## Calculated band gaps of crystals that contain lead

For 6 crystals that contain lead, the band gaps were calculated with PBEsol in GPAW. The results follow. The crystal structures were relaxed beforehand with rVV10. The column of mean atomic mass derives from composition alone.

| crystal | band gap (eV) | mean atomic mass (u) |
|---|---|---|
| Pb4Te2SeS (Pm) | 0.52 | 149.38 |
| SnPb3Te2Se2 (Pm) | 0.29 | 144.18 |
| SnPbTeSe (R3m) | 0.18 | 133.12 |
| Si3SnPbC3 (P3m1) | 0.00 | 55.77 |
| SiSnPbC (P3m1) | 0.00 | 91.50 |
| Si6GeSn2PbC6 (Pm) | 0.00 | 47.36 |

Crystals with a higher mean atomic mass tend to have a larger band gap as well. The 3 crystals that contain selenium have a mean band gap of 0.33 eV, against 0.00 eV for the others.